### Density, Drude plasma energy and mean nearest-neighbour distance in elemental crystals

For 10 elemental crystals I computed the density, Drude plasma energy and mean nearest-neighbour distance using LDA as implemented in SIESTA. The values are collected below. LDA usually gives volumes slightly smaller than measured, and so densities slightly too high.

| crystal | structure | density (g/cm³) | Drude plasma energy (eV) | mean nearest-neighbour distance (Å) |
|---|---|---|---|---|
| Pt | fcc | 21.93 | 9.1 | 2.754 |
| Nb | bcc | 8.96 | 9.6 | 2.818 |
| Sn | Fmmm | 7.47 | 11.4 | 3.236 |
| Mo | bcc | 10.52 | 9.0 | 2.699 |
| Bi | hcp | 11.43 | 9.4 | 3.437 |
| In | Cmcm | 7.58 | 10.4 | 3.227 |
| W | bcc | 19.81 | 8.1 | 2.715 |
| Tl | hcp | 12.18 | 8.0 | 3.343 |
| Tl | bcc | 12.24 | 9.0 | 3.302 |
| Tl | fcc | 12.35 | 9.4 | 3.388 |

The highest Drude plasma energy here belongs to Sn, at 11.4 eV. At the other end is Tl (hcp), with 8.0 eV. On the whole, the density is lower where the Drude plasma energy is higher.

Compare Pt with Tl (hcp): the first has the higher Drude plasma energy (9.1 eV against 8.0 eV) and still the higher density (21.93 g/cm³ against 12.18 g/cm³). A similar Drude plasma energy does not mean a similar density here: Pt has 9.1 eV and 21.93 g/cm³, Tl (bcc) has 9.0 eV and 12.24 g/cm³.